The numbers in this table are calculated, not measured: band gaps for 18 crystals that contain calcium, from PBE runs in CP2K. Before these calculations, all structures had been relaxed with r2SCAN. The mean atomic mass doesn't depend on the calculations at all. It follows from the formula.

| crystal | structure | mean atomic mass (u) | band gap (eV) |
|---|---|---|---|
| Sr3CaPb12 | Im-3m | 174.3 | 0.000 |
| CaPb3 | Cu3Au type | 165.4 | 0.000 |
| CaPt | P2_13 | 117.6 | 0.000 |
| CaPd2As2 | I4/mmm | 80.6 | 0.000 |
| CaMg2Sb2 | P-3m1 | 66.4 | 0.909 |
| CaPd2P2 | I4/mmm | 63.0 | 0.000 |
| CaPd2Si2 | I4/mmm | 61.8 | 0.000 |
| Ca2PbO4 | Pbam | 50.2 | 1.795 |
| CaSn2O5 | Cmcm | 44.7 | 1.586 |
| CaGe6N8 | Imm2 | 39.2 | 2.996 |
| BaCaTi2O6 | Pmm2 | 36.9 | 1.965 |
| CaHfAl2O6 | P4/mmm | 36.9 | 2.254 |
| BaCa3Nb2Al2O12 | I4mm | 34.5 | 1.021 |
| SrCaTi2O6 | P4/mmm | 31.9 | 1.831 |
| CaZrAl2O6 | P4/mmm | 28.1 | 1.827 |
| CaTiAl2O6 | P4/mmm | 23.8 | 0.380 |
| CaCO3 | Pnma | 20.0 | 4.785 |
| CaCO3 | R-3c | 20.0 | 5.122 |

In most cases the crystal with the larger band gap has the lower mean atomic mass. Not every pair follows it. For CaGe6N8 the band gap is 2.996 eV and for CaTiAl2O6 it is 0.380 eV, but the mean atomic mass of CaGe6N8 (39.2 u) is higher than that of CaTiAl2O6 (23.8 u). If we group the 10 crystals that contain oxygen on their own, their band gap averages 2.257 eV. The others average 0.488 eV.